The minimum direct gap and volume per atom of crystals of four elements

What follows is a table of 13 crystals of four elements. The minimum direct gap and volume per atom given for each were calculated in VASP 6.6.1 with PBE+D3(BJ).

```json
[
  {"crystal": "MgZnH4O4", "structure": "C2/m", "minimum direct gap (eV)": 3.364, "volume per atom (Å³)": 8.0},
  {"crystal": "LiLuH2F2", "structure": "R3m", "minimum direct gap (eV)": 4.010, "volume per atom (Å³)": 11.5},
  {"crystal": "Li2H2SeO", "structure": "Pm", "minimum direct gap (eV)": 2.592, "volume per atom (Å³)": 11.8},
  {"crystal": "AgAsNF", "structure": "R3m", "minimum direct gap (eV)": 1.428, "volume per atom (Å³)": 13.5},
  {"crystal": "ZrSnN2Cl2", "structure": "C2/m", "minimum direct gap (eV)": 1.607, "volume per atom (Å³)": 17.5},
  {"crystal": "RbKBr2O8", "structure": "R3m", "minimum direct gap (eV)": 2.824, "volume per atom (Å³)": 20.7},
  {"crystal": "LiYPCl", "structure": "R3m", "minimum direct gap (eV)": 2.292, "volume per atom (Å³)": 21.2},
  {"crystal": "ZnPbNCl", "structure": "P3m1", "minimum direct gap (eV)": 1.788, "volume per atom (Å³)": 22.6},
  {"crystal": "Cd2SbPS6", "structure": "Cm", "minimum direct gap (eV)": 1.502, "volume per atom (Å³)": 22.8},
  {"crystal": "CuSbP2Se6", "structure": "C2", "minimum direct gap (eV)": 0.863, "volume per atom (Å³)": 23.8},
  {"crystal": "Al8Te2Se5S", "structure": "Pm", "minimum direct gap (eV)": 0.993, "volume per atom (Å³)": 25.8},
  {"crystal": "KYI2F2", "structure": "R3m", "minimum direct gap (eV)": 0.742, "volume per atom (Å³)": 27.1},
  {"crystal": "AgAuIBr", "structure": "P3m1", "minimum direct gap (eV)": 0.282, "volume per atom (Å³)": 28.4}
]
```

On the whole, the minimum direct gap is smaller where the volume per atom is larger. This is a tendency, not a strict law. LiYPCl is an exception: its volume per atom is larger than that of AgAsNF (21.2 Å³ against 13.5 Å³), yet its minimum direct gap is larger, 2.292 eV against 1.428 eV.